VASP calculations at the r2SCAN level gave the maximum atomic spin moment and maximum gap near the Fermi level of 10 point defects in crystals that contain tin shown in the table. Before the calculations, the structures were relaxed using PBE.

| crystal | crystal structure | defect | max. spin moment of an atom (μB) | max. gap near the Fermi level (eV) |
|---|---|---|---|---|
| HfSnO4 | I4_1/amd | V-doped, cell of 24 atoms | 1.02 | 0.838 |
| SiGeSnN4 | Pm | Sn vacancy (site 1 of 2), cell of 27 atoms | 0.70 | 0.535 |
| Sr3Ti2SnO9 | P4/mmm | N-doped, cell of 30 atoms | 0.51 | 1.488 |
| Hf2SiSnO8 | I-4m2 | Hf vacancy (4-fold site), cell of 23 atoms | 0.48 | 2.666 |
| SiSnC2 | P3m1 | 16.7% Bi | 0.41 | 0.397 |
| HfZn2SnO6 | R3 | 25% Ag | 0.37 | 2.130 |
| Mg2SnS4 | Pnma | Au-doped, cell of 28 atoms | 0.31 | 0.626 |
| Si5SnC6 | P3m1 | 16.7% N | 0.18 | 0.776 |
| SnSe2 | – | 14.3% Bi, sheet | 0.09 | 0.917 |
| Tl2SnAs2S6 | P-3 | Tl vacancy, cell of 32 atoms | 0.06 | 1.289 |

The largest maximum atomic spin moment in the table is that of V-doped HfSnO4, 1.02 μB, and the smallest is that of the Tl vacancy in Tl2SnAs2S6, 0.06 μB. The values show no clear connection between maximum gap near the Fermi level and maximum atomic spin moment. Of the crystals in the table, 4 contain oxygen. Their mean maximum atomic spin moment is 0.59 μB, while that of the others is 0.29 μB.